The following values of the formation energy and density of states near the Fermi level refer to 12 crystals of space group R-3m and were obtained from r2SCAN calculations performed with VASP. The column giving the mean atomic mass follows from the formula and therefore carries no computational uncertainty.

```
crystal     formation energy (eV/atom)  mean atomic mass (u)  DOS within 0.2 eV of the Fermi level (states/eV per atom)
Hf2Ti3CN4                      -1.7948                    57                                                      0.362
Zr2V2C3N                       -0.8408                    42                                                      0.511
Hf5B4N                         -0.8252                    95                                                      0.354
Zn2SeS                         -0.5839                    60                                                      0.188
WB3                            -0.3045                    54                                                      0.093
Ir4SiGe                        -0.2913                   145                                                      0.821
SnSb2Te2S2                     -0.0680                    97                                                      0.142
Mo2SiC                         -0.0597                    58                                                      0.695
Pt3Ru2                         -0.0100                   157                                                      1.007
AgSnBi                          0.0833                   145                                                      0.268
Cu3Ag2                          0.1147                    81                                                      0.271
Sn4C3O                          0.7007                    66                                                      0.221
```

The values of the density of states near the Fermi level and of the mean atomic mass appear largely unrelated in the present selection.